Calculated net spin moment per atom, density and mean nearest-neighbour distance for crystals that contain lead

The table lists 7 crystals that contain lead with their net spin moment per atom, density and mean nearest-neighbour distance. All values were calculated with PBE in GPAW 26.7.0.

| crystal | structure | net moment per atom (μB) | density (g/cm³) | mean nearest-neighbour distance (Å) |
|---|---|---|---|---|
| CoHgPb4 | I422 | 0.2 | 11.53 | 3.0311 |
| CoAuPb4 | I422 | 0.2 | 12.21 | 2.9898 |
| Mn2GaAg4Pb | R-3m | 1.0 | 9.25 | 2.7584 |
| CaTaFePbO6 | F-43m | 0.5 | 7.48 | 2.1612 |
| CaNbFePbO6 | F-43m | 0.5 | 6.39 | 2.1538 |
| CaNbCrPbO6 | F-43m | 0.3 | 6.56 | 2.1369 |
| TiCrPb2O6 | P4/mmm | 0.2 | 8.38 | 2.1093 |

A trend is visible. Crystals with a higher density mostly show a larger mean nearest-neighbour distance. Not every pair follows this. TiCrPb2O6 has a density of 8.38 g/cm³, and CaNbFePbO6 one of 6.39 g/cm³. The mean nearest-neighbour distance of TiCrPb2O6 is smaller, however, at 2.1093 Å compared with 2.1538 Å.

We note that PBE usually overestimates volumes slightly. The densities are then slightly too low.